We calculated density of states near the Fermi level and density of states at the Fermi level for 17 crystals that contain titanium. The runs used PBEsol in Quantum ESPRESSO. Results are in the table. The mean atomic mass is not a calculated result. It follows from the formula.

| crystal | structure | DOS within 0.2 eV of the Fermi level (states/eV per atom) | DOS at the Fermi level (states/eV per atom) | mean atomic mass (u) |
|---|---|---|---|---|
| TiTa | Cmmm | 1.7 | 1.735 | 114 |
| TiTa | R-3m | 1.5 | 1.486 | 114 |
| TiNbMo2 | Heusler | 1.1 | 1.124 | 83 |
| TiGe2 | Immm | 0.6 | 0.570 | 64 |
| HfTi2NiSi4 | Pm | 0.5 | 0.567 | 56 |
| TiNi | P4/nmm | 1.2 | 1.148 | 53 |
| La2TiGaO6 | P4/mmm | 0.3 | 0.344 | 49 |
| TiNbS4 | Cmmm | 0.5 | 0.498 | 45 |
| TiP | P6_3/mmc | 0.4 | 0.956 | 39 |
| Ti3NiSi4 | Pm | 0.5 | 0.482 | 39 |
| Ti2N | I4_1/amd | 0.4 | 0.404 | 37 |
| TiNbO4 | Cmmm | 0.6 | 0.631 | 34 |
| Ti4Al2CN | P-3m1 | 0.4 | 0.495 | 34 |
| Ti2CN | P4/mmm | 0.3 | 0.310 | 30 |
| TiC | rock salt | 0.1 | 0.153 | 30 |
| TiC | P6_3/mmc | 0.1 | 0.257 | 30 |
| TiAl3O6 | R3 | 0.5 | 0.531 | 22 |

In most cases, a higher density of states at the Fermi level goes with a higher density of states near the Fermi level. Compare TiP and TiNbS4. Density of states at the Fermi level: 0.956 states/eV per atom and 0.498 states/eV per atom. Density of states near the Fermi level: 0.4 states/eV per atom and 0.5 states/eV per atom. So TiP has the higher density of states at the Fermi level but the lower density of states near the Fermi level.